## Computed refractive index at 589 nm, extinction coefficient at 589 nm, refractive index at 193 nm and longitudinal speed of sound of crystals that contain oxygen

Here are 6 crystals that contain oxygen with their refractive index at 589 nm, extinction coefficient at 589 nm, refractive index at 193 nm and longitudinal speed of sound. None of these numbers were measured. They come from PBEsol calculations run in GPAW.

```
crystal                    refractive index at 589 nm  extinction coefficient at 589 nm  refractive index at 193 nm  longitudinal speed of sound (km/s)
SiO2 (P3_221)                                     1.6                              0.00                         1.8                                5.72
ZnSiO3 (R3c)                                      2.0                              0.00                         2.4                                8.93
ZnO (zinc blende)                                 2.1                              0.45                         2.1                                5.88
SrTiO3 (cubic perovskite)                         2.8                              0.01                         1.9                                8.16
TiGeO3 (cubic perovskite)                         3.6                              0.06                         1.4                                8.00
Ca3SnO (Pm-3m)                                    3.7                              1.71                         1.3                                5.70
```

The longitudinal speed of sound ranges from 5.70 km/s for Ca3SnO up to 8.93 km/s for ZnSiO3. In most cases, the crystal with the higher longitudinal speed of sound also has the higher refractive index at 193 nm. The tendency does not hold for SrTiO3 and ZnO. With 8.16 km/s against 5.88 km/s, SrTiO3 has the higher longitudinal speed of sound, but with 1.9 against 2.1, its refractive index at 193 nm is lower. By longitudinal speed of sound, SiO2 and Ca3SnO are almost twins, at 5.72 km/s and 5.70 km/s. By refractive index at 193 nm they are not. It is 1.8 for SiO2 and 1.3 for Ca3SnO.